## A computational survey of formation energy, mean nearest-neighbour distance and density of states near the Fermi level in crystals that contain hydrogen

We report the formation energy, mean nearest-neighbour distance and density of states near the Fermi level of 14 crystals that contain hydrogen, calculated at the LDA level with CP2K.

| crystal | structure | formation energy (eV/atom) | mean nearest-neighbour distance (Å) | DOS within 0.2 eV of the Fermi level (states/eV per atom) |
|---|---|---|---|---|
| MnMoH | P3m1 | -0.0187 | 1.8894 | 0.71 |
| TiMoH | Cm | -0.2960 | 1.8147 | 0.66 |
| ZrMoH | Amm2 | -0.2289 | 1.9915 | 0.58 |
| HS | zinc blende | 0.4755 | 1.8660 | 0.47 |
| VMoH | Cm | -0.2205 | 1.7656 | 0.39 |
| NiH | rock salt | -0.2354 | 1.8174 | 0.37 |
| TiHS2 | Cmcm | -1.1848 | 1.9912 | 0.37 |
| CoSnH3 | Cmcm | 0.0594 | 1.4821 | 0.35 |
| LaH2 | fluorite | -0.7632 | 2.4110 | 0.29 |
| CoHS2 | Cmcm | -0.5000 | 1.9087 | 0.24 |
| CaScSiH | P-6m2 | -0.5308 | 2.3251 | 0.16 |
| SnH4 | Cmcm | 0.0713 | 1.1053 | 0.13 |
| NiSnH3 | Cmcm | 0.0143 | 1.4403 | 0.11 |
| Mg2CdH6 | Fm-3m | 0.2283 | 2.0514 | 0.10 |

The highest density of states near the Fermi level in the table belongs to MnMoH (0.71 states/eV per atom), and the lowest to Mg2CdH6 (0.10 states/eV per atom). Comparison of the density of states near the Fermi level with the formation energy reveals no consistent trend across these crystals. The mean density of states near the Fermi level is 0.58 states/eV per atom for the 4 crystals that contain molybdenum and 0.26 states/eV per atom for all others.